### Calculated maximum atomic spin moments for a set of crystals that contain oxygen

This table gives calculated values of the maximum atomic spin moments for 12 crystals that contain oxygen. The calculations used PBEsol and were carried out in GPAW. The mean atomic mass follows from the formula of each compound and is included for reference, not as a calculated result.

```
crystal,mean atomic mass (u),max. spin moment of an atom (μB)
Mn3O4 (I4_1/amd),32.69,4.200
Mg2Mn3O8 (C2/m),26.26,2.728
Co2WSnO7 (Cm),48.40,2.480
Cr3MoO8 (P2/m),31.66,2.214
NbVO4 (P-4m2),34.64,1.654
TiTaNbVO8 (Pmm2),41.72,1.594
Na4IrRuO6 (C2),40.10,1.495
BaRu3Pb2O9 (P4/mmm),66.60,1.053
AlRuBi2O6 (R-3m),64.20,0.762
Cu2SiSnO6 (R3),36.99,0.665
Ti2Se2O (P-6m2),53.94,0.367
CeFePO (P4/nmm),60.73,0.174
```

- The maximum atomic spin moment ranges from 0.174 μB for CeFePO to 4.200 μB for Mn3O4.
- A larger maximum atomic spin moment is, for the most part, accompanied by a lower mean atomic mass.
- Co2WSnO7 and Cu2SiSnO6 do not follow the tendency. The maximum atomic spin moment is 2.480 μB for Co2WSnO7 and 0.665 μB for Cu2SiSnO6, so larger for Co2WSnO7, while the mean atomic mass of Co2WSnO7 (48.40 u) is higher than that of Cu2SiSnO6 (36.99 u).
- A further exception is found for BaRu3Pb2O9 and Ti2Se2O: BaRu3Pb2O9 has the larger maximum atomic spin moment of the two (1.053 μB against 0.367 μB), yet its mean atomic mass of 66.60 u is higher than that of Ti2Se2O (53.94 u).